**A table of crystals that contain oxygen with their density, band gap and net spin moment per atom**

Here we collect 10 crystals that contain oxygen together with their density, band gap and net spin moment per atom. Every value was calculated with PBEsol, using Quantum ESPRESSO.

| crystal | structure | density (g/cm³) | band gap (eV) | net moment per atom (μB) |
|---|---|---|---|---|
| ZrTiV2O8 | P1 | 4.9 | 0.0 | 0.2 |
| NbVO4 | I-4m2 | 4.8 | 0.0 | 0.3 |
| Sr2VFeO6 | P4/mmm | 5.7 | 0.0 | 0.3 |
| Mn3CoO4 | R-3m | 6.1 | 0.0 | 2.0 |
| CrO2 | P4_2/mnm | 5.0 | 0.0 | 0.7 |
| Fe3Co2O5 | R-3m | 6.5 | 0.0 | 1.8 |
| CoCu4O5 | P3m1 | 5.9 | 0.0 | 0.3 |
| SrRu2PbO6 | Imm2 | 8.2 | 0.0 | 0.3 |
| NaTi2O4 | Pnma | 4.2 | 0.0 | 0.1 |
| La3TiO6 | P-62m | 4.7 | 0.0 | 0.1 |

The density ranges from 4.2 g/cm³ for NaTi2O4 up to 8.2 g/cm³ for SrRu2PbO6. On the whole, the net spin moment per atom is larger where the density is higher, although this is a tendency and not a strict rule. One exception: SrRu2PbO6 has a higher density than CrO2 (8.2 g/cm³ against 5.0 g/cm³), while its net spin moment per atom is smaller (0.3 μB against 0.7 μB). If we take the 3 crystals that contain titanium, their density averages 4.6 g/cm³. For the rest of the table the average is 6.0 g/cm³.